Here we look at 14 films that contain silicon. Their density of states near the Fermi level and mean nearest-neighbour distance, as listed below, are results of calculations with PBE, performed in CP2K 2026.2.

| crystal | crystal structure | film | DOS within 0.2 eV of the Fermi level (states/eV per atom) | mean nearest-neighbour distance (Å) |
|---|---|---|---|---|
| CoNiSi2(010) | Pmc2_1 | 11.7 Å | 0.50 | 2.2567 |
| NiSi(100) | Pnma | 5.1 Å | 0.75 | 2.2872 |
| Si2As3P5(11-20) | – | 9 Å, Si at the surface | 0.52 | 2.3150 |
| Ni2IrRuSi4(010) | – | 12 Å, Ru at the surface | 0.38 | 2.3199 |
| HfCo2Si2(100) | I4/mmm | 5.5 Å | 1.02 | 2.3336 |
| CoNiSiGe(001) | – | 9 Å, Co at the surface | 0.49 | 2.3359 |
| NiPtSi2(110) | P4mm | 4.6 Å | 0.23 | 2.3613 |
| TiIrSi2(100) | Pmn2_1 | 3.9 Å | 1.04 | 2.4681 |
| TiSi(100) | Pnma | 13.1 Å | 0.54 | 2.4696 |
| TiPdSi2(100) | Pmn2_1 | 7.8 Å | 0.54 | 2.5047 |
| Zr3Hf2Si10(001) | – | 9 Å, Hf at the surface | 0.37 | 2.5406 |
| WSi2(101) | – | 9 Å, Si at the surface | 0.44 | 2.5619 |
| TiNbSi2(100) | Immm | 7.2 Å | 0.67 | 2.5717 |
| NbWSi4(010) | P2_1/m | 9.1 Å | 0.57 | 2.5841 |

The density of states near the Fermi level does not follow the mean nearest-neighbour distance in any clear way here. Among these crystals, the density of states near the Fermi level is highest for TiIrSi2(100) and lowest for NiPtSi2(110), with values of 1.04 states/eV per atom and 0.23 states/eV per atom respectively.